Calculated Debye temperature, minimum optical phonon frequency and elastic constant C12 of crystals that contain scandium

Here we look at 16 crystals that contain scandium. Their Debye temperature, minimum optical phonon frequency and elastic constant C12 were calculated with PBEsol, using VASP 6.6.1, and are collected in the table.

<table>
<tr><th>crystal</th><th>elastic Debye temperature (K)</th><th>min. optical phonon at Γ (cm⁻¹)</th><th>C12 (GPa)</th></tr>
<tr><td>YSc2GaN4 (I4/mmm)</td><td>692</td><td>−150</td><td>89</td></tr>
<tr><td>ScGaB2N4 (P-42m)</td><td>690</td><td>206</td><td>188</td></tr>
<tr><td>ScAlIn2N4 (R-3m)</td><td>621</td><td>94</td><td>133</td></tr>
<tr><td>Sr2ScNbO6 (Fm-3m)</td><td>606</td><td>−154</td><td>81</td></tr>
<tr><td>ScAlGa2N4 (P-42m)</td><td>582</td><td>181</td><td>150</td></tr>
<tr><td>Y2ScInN4 (P4mm)</td><td>532</td><td>31</td><td>77</td></tr>
<tr><td>ScNi2 (cubic Laves)</td><td>448</td><td>111</td><td>125</td></tr>
<tr><td>YScN2 (P-4m2)</td><td>387</td><td>203</td><td>83</td></tr>
<tr><td>ScIn2Cu3O6 (P-3m1)</td><td>370</td><td>26</td><td>76</td></tr>
<tr><td>Sc2AlGaS6 (R3)</td><td>360</td><td>82</td><td>78</td></tr>
<tr><td>YScIn2N4 (P3m1)</td><td>346</td><td>77</td><td>118</td></tr>
<tr><td>Sc3GaH12 (R-3m)</td><td>313</td><td>−238</td><td>18</td></tr>
<tr><td>ScAuGe (half-Heusler)</td><td>278</td><td>167</td><td>90</td></tr>
<tr><td>CsScSe2 (R-3m)</td><td>247</td><td>62</td><td>22</td></tr>
<tr><td>ScCuS2 (I-42d)</td><td>223</td><td>55</td><td>68</td></tr>
<tr><td>Sc2AgAsSe2 (I-4m2)</td><td>137</td><td>17</td><td>52</td></tr>
</table>

As a rule, the minimum optical phonon frequency and the elastic constant C12 rise together here, although the rule need not hold for every pair. Not every pair follows this. Although CsScSe2 has a higher minimum optical phonon frequency than Sr2ScNbO6 (62 cm⁻¹ against −154 cm⁻¹), its elastic constant C12 is lower (22 GPa against 81 GPa). We see the same departure from the trend for YScN2 and ScAlIn2N4. Although YScN2 has a higher minimum optical phonon frequency than ScAlIn2N4 (203 cm⁻¹ versus 94 cm⁻¹), its elastic constant C12 (83 GPa) is lower than that of ScAlIn2N4 (133 GPa). In this set, no crystal has a minimum optical phonon frequency above that of ScGaB2N4 (206 cm⁻¹), and none has one below that of Sc3GaH12 (−238 cm⁻¹). With minimum optical phonon frequencies of 206 cm⁻¹ and 203 cm⁻¹, ScGaB2N4 and YScN2 are close in minimum optical phonon frequency, but their elastic constants C12 (188 GPa and 83 GPa) are not.

When you meet a negative number among the phonon frequencies in the table, read it as an imaginary frequency. The structure in this form is then not stable.